Table of minimum optical phonon frequency, lattice parameter a and maximum zone-centre phonon frequency without LO shift for crystals of space group P-4m2 that contain antimony

For 8 crystals of space group P-4m2 that contain antimony, we calculated the minimum optical phonon frequency, lattice parameter a and maximum zone-centre phonon frequency without LO shift with SevenNet-0+D3(BJ), using SevenNet. The results are collected in the table below. We include the mean atomic mass for reference. It is obtained from the formula, not computed.

```
crystal   min. optical phonon at Γ (cm⁻¹)  a (Å)  max. phonon at Γ, no LO shift (cm⁻¹)  mean atomic mass (u)
In4Sb3P                             34.16   4.48                                 269.1                   107
Ga4BiSb3                            38.71   4.36                                 193.7                   107
Ga4Sb3P                             41.82   4.17                                 300.6                    84
Al4BiSb3                            45.23   4.38                                 311.4                    85
Al4Sb3P                             49.87   4.19                                 362.5                    63
GaInSb2                             50.84   4.47                                 184.3                   107
GaAlSb2                             68.46   4.34                                 309.6                    85
GaBSb2                              78.65   3.85                                 536.2                    81
```

As a rule, though not a strict one, the lattice parameter a increases along with the mean atomic mass. Ga4BiSb3 and Al4BiSb3 run against this pattern. Ga4BiSb3 has the higher mean atomic mass (107 u vs. 85 u), and still its lattice parameter a, 4.36 Å, is smaller than the 4.38 Å found for Al4BiSb3.